I ran AM05 calculations in SIESTA for 17 films that contain iron and collected their work function, density of states near the Fermi level and net spin moment per atom in the table below. The structures were relaxed beforehand with PBEsol, not with the method used here.

| crystal | crystal structure | film | work function (eV) | DOS within 0.2 eV of the Fermi level (states/eV per atom) | net moment per atom (μB) |
|---|---|---|---|---|---|
| FeCo3(001) | C2/c | 8.1 Å | 4.892 | 1.109 | 1.8 |
| FeP(100) | Pnma | 10.2 Å | 4.763 | 0.783 | 0.4 |
| FePt(110) | P4/mmm | 7.6 Å | 4.768 | 1.129 | 1.7 |
| FeNi(110) | P4/mmm | 5.2 Å | 4.297 | 1.010 | 1.7 |
| Fe4Ni(100) | C2/m | 5.7 Å | 3.799 | 1.093 | 2.3 |
| LaFeGe3(100) | I4mm | 8.6 Å | 3.661 | 0.690 | 0.2 |
| Al3Fe4(001) | – | 10 Å, Al at the surface | 3.438 | 0.760 | 1.1 |
| MnFeTe2(10-10) | P-3m1 | 7.0 Å | 4.349 | 0.928 | 1.3 |
| FeCo2Ni3(110) | P4mm | 3.5 Å | 4.484 | 1.425 | 1.4 |
| Fe2Co(010) | Fmmm | 7.9 Å | 4.632 | 0.935 | 2.3 |
| Fe3Ni2(100) | C2/m | 17.0 Å | 4.193 | 1.110 | 1.8 |
| Fe2O3(0001) | R-3c | 6.6 Å | 3.878 | 0.801 | 0.9 |
| Fe2Ni3Pt3(111) | – | 8 Å, Pt at the surface | 5.346 | 0.811 | 1.1 |
| VAlFeCo(110) | F-43m | 6.0 Å | 4.506 | 0.850 | 0.1 |
| FeNiAs2(11-20) | – | 7 Å, Fe at the surface | 4.733 | 0.771 | 0.3 |
| FeCo(010) | P2_1/m | 5.9 Å | 4.698 | 0.980 | 2.2 |
| KFe2As2(101) | I4/mmm | 3.6 Å | 3.997 | 0.639 | 0.9 |

MnFeTe2(10-10) and Fe2Co(010) have nearly the same density of states near the Fermi level (0.928 states/eV per atom and 0.935 states/eV per atom) but clearly different net spin moments per atom: 1.3 μB and 2.3 μB. Sorting by density of states near the Fermi level roughly sorts by net spin moment per atom too, since higher densities of states near the Fermi level tend to come with larger net spin moments per atom. One pair that does not fit is FeCo2Ni3(110) (density of states near the Fermi level 1.425 states/eV per atom, net spin moment per atom 1.4 μB) and Fe2Co(010) (density of states near the Fermi level 0.935 states/eV per atom, net spin moment per atom 2.3 μB). The density of states near the Fermi level of FeCo2Ni3(110) is higher, and still its net spin moment per atom is smaller.